The table lists 12 fluorine interstitials in crystals that contain oxygen with their defect formation energy and maximum shift of a host atom. All values were calculated with SevenNet-l3i5 in SevenNet.

| crystal | crystal structure | defect | defect formation energy (eV) | max. shift of a host atom (Å) |
|---|---|---|---|---|
| Ga3InO6 | R3 | F interstitial, cell of 41 atoms | 1.0 | 0.2 |
| Mg2TiGeO6 | R3 | F interstitial, cell of 41 atoms | 0.5 | 0.2 |
| InAgO2 | R-3m | F interstitial, cell of 29 atoms | −1.5 | 0.4 |
| Cu2O | Pn-3m | F interstitial, cell of 25 atoms | −1.7 | 0.4 |
| SiO2 | P4_2/mnm | F interstitial, cell of 25 atoms | 4.3 | 0.5 |
| MgZnO2 | P4/mmm | F interstitial, cell of 33 atoms | 1.0 | 0.6 |
| CeO2 | I4_1/amd | F interstitial, cell of 31 atoms | −1.0 | 0.6 |
| Si3GeO8 | Cmmm | F interstitial, cell of 25 atoms | 3.8 | 0.6 |
| Hf3NbO8 | Pmm2 | F interstitial, cell of 25 atoms | −2.8 | 0.8 |
| BeSO4 | I-4 | F interstitial, cell of 31 atoms | 0.7 | 1.0 |
| LiIO3 | P6_3 | F interstitial, cell of 31 atoms | −0.4 | 1.6 |
| TiO2 | P4_2/mnm | F interstitial, cell of 25 atoms | 0.7 | 2.2 |

No clear pattern connects the maximum shift of a host atom with the defect formation energy in this table.

All defects here carry no charge. The energies assume that atoms are exchanged with the pure elements.